### Table of volume per atom, maximum zone-centre phonon frequency without LO shift and minimum optical phonon frequency for crystals with the Heusler structure

This table holds calculated volume per atom, maximum zone-centre phonon frequency without LO shift and minimum optical phonon frequency for 8 crystals with the Heusler structure. The calculations used PBEsol and were run in VASP.

```
crystal  volume per atom (Å³)  max. phonon at Γ, no LO shift (cm⁻¹)  min. optical phonon at Γ (cm⁻¹)
LiSnPb2                 26.20                                 166.0                               55
YCdAg2                  20.21                                 166.7                               84
TiAgPd2                 15.25                                 199.3                              130
Ni2PdSn                 13.56                                 224.4                              158
CaCdPt2                 18.30                                 235.7                               71
Ti2NiMo                 14.04                                 269.8                              208
ZnNi2C                   9.77                                 283.1                             -260
ZnCo2C                   9.40                                 317.9                             -324
```

At the top of the volume per atom range is LiSnPb2 with 26.20 Å³, and at the bottom is ZnCo2C with 9.40 Å³. The volume per atom and the maximum zone-centre phonon frequency without LO shift tend to move in opposite directions in this set. An exception to this is CaCdPt2. Its volume per atom (18.30 Å³) is larger than that of TiAgPd2 (15.25 Å³), yet its maximum zone-centre phonon frequency without LO shift (235.7 cm⁻¹) is higher than the 199.3 cm⁻¹ of TiAgPd2. Averaged over the 3 crystals that contain nickel, the volume per atom is 12.46 Å³. For the rest it is 17.87 Å³.

Negative values in the table below stand for imaginary frequencies. Where one appears, the structure is not stable in the form given.